The table lists the density and mean nearest-neighbour distance of 14 crystals of two elements, calculated with LDA in GPAW 26.7.0. The mean atomic mass follows directly from each formula.

\begin{tabular}{lrrrr}
\hline
crystal & structure & density (g/cm³) & mean nearest-neighbour distance (Å) & mean atomic mass (u) \\
\hline
SrBi3 & Cu3Au type & 9.88 & 3.489 & 178.64 \\
InBi & P4/nmm & 9.48 & 3.066 & 161.90 \\
Nb3Pt & Pm-3n & 11.94 & 2.620 & 118.45 \\
Nb3Sn & Pm-3n & 9.33 & 2.682 & 99.36 \\
WC & rock salt & 16.18 & 2.158 & 97.93 \\
NbSe & Pm-3m & 7.05 & 2.476 & 85.94 \\
LaP & rock salt & 5.38 & 2.971 & 84.94 \\
CoPd & R-3m & 11.08 & 2.580 & 82.68 \\
LiSb & P4/mmm & 5.24 & 3.049 & 64.35 \\
Mg3Sb2 & C2/m & 4.22 & 2.836 & 63.29 \\
NbC & Pm-3m & 6.56 & 2.151 & 52.46 \\
Si5Sn & C2/m & 3.31 & 2.365 & 43.19 \\
Si5C & C2/m & 2.64 & 2.066 & 25.41 \\
BP & P6\_3/mmc & 2.25 & 1.837 & 20.89 \\
\hline
\end{tabular}

The highest density in the table belongs to WC, 16.18 g/cm³, the lowest to BP, 2.25 g/cm³. Mean atomic mass and density tend to rise together, with a higher mean atomic mass mostly paired with a higher density. Exceptions exist. For SrBi3, the mean atomic mass is 178.64 u and the density 9.88 g/cm³, for WC they are 97.93 u and 16.18 g/cm³, so the mean atomic mass of SrBi3 is higher while its density is lower. Density equals mean atomic mass divided by volume per atom. The atoms of SrBi3 are heavier than those of WC, but the volume per atom is larger still (30.038 Å³ against 10.050 Å³), so SrBi3 is less dense. Nb3Sn is a further exception: its mean atomic mass is higher than that of CoPd (99.36 u against 82.68 u), yet its density is lower (9.33 g/cm³ against 11.08 g/cm³). Volume per atom explains the result: 17.680 Å³ for Nb3Sn and 12.395 Å³ for CoPd. Since density is mean atomic mass over this volume, Nb3Sn is less dense despite its heavier atoms. Similar mean atomic mass does not mean similar density: Nb3Sn and WC have 99.36 u and 97.93 u, but 9.33 g/cm³ and 16.18 g/cm³.